A comparison of density and lattice parameter a in crystals of space group P4mm that contain carbon

Listed below are the density and lattice parameter a of 16 crystals of space group P4mm that contain carbon, as obtained from calculations at the PBEsol level with Quantum ESPRESSO 7.5. It should be added that the mean atomic mass follows from the formula alone and is not an outcome of the calculations.

| crystal | mean atomic mass (u) | density (g/cm³) | a (Å) |
|---|---|---|---|
| Li2Mg2CS | 17.76 | 1.878 | 3.99 |
| YMg2PC | 36.10 | 3.381 | 4.15 |
| HfNb5CN5 | 60.42 | 9.325 | 3.12 |
| Na2Mg2CS | 23.11 | 2.137 | 4.08 |
| Hf3Nb3CN5 | 74.69 | 11.210 | 3.15 |
| ZrNb5CN5 | 53.15 | 8.165 | 3.12 |
| Nb3Ru3CN5 | 55.33 | 9.102 | 3.03 |
| Nb3Mo3CN5 | 54.05 | 8.790 | 3.02 |
| Mg2Ag2CS | 51.40 | 4.906 | 4.08 |
| Mn3In2Ru3C2 | 72.17 | 9.414 | 4.02 |
| ZrNbCN | 52.54 | 7.592 | 3.19 |
| TiCr2WC2 | 59.95 | 9.351 | 3.02 |
| Ta3Nb3CN5 | 75.30 | 11.825 | 3.07 |
| Ca2LaPC | 52.41 | 3.556 | 4.57 |
| Al2TlAsC | 69.06 | 5.686 | 3.84 |
| YCd2PC | 71.34 | 6.117 | 4.16 |

An inverse relation between lattice parameter a and density is apparent. Crystals whose lattice parameter a is larger generally have a lower density, though not in every case. An exception is Hf3Nb3CN5. Its lattice parameter a (3.15 Å) is larger than that of Nb3Mo3CN5 (3.02 Å), yet its density, 11.210 g/cm³, is higher than the 8.790 g/cm³ of Nb3Mo3CN5.

The tendency is also not borne out by Mn3In2Ru3C2 and ZrNb5CN5. In this case the crystal with the larger lattice parameter a, Mn3In2Ru3C2 at 4.02 Å versus 3.12 Å, has the higher density, 9.414 g/cm³ against 8.165 g/cm³. Na2Mg2CS and Mn3In2Ru3C2 have nearly the same lattice parameter a (4.08 Å and 4.02 Å), yet their density values differ clearly, at 2.137 g/cm³ against 9.414 g/cm³. Averaged over the 7 crystals that contain niobium, the lattice parameter a is 3.10 Å. The remaining crystals average 3.99 Å.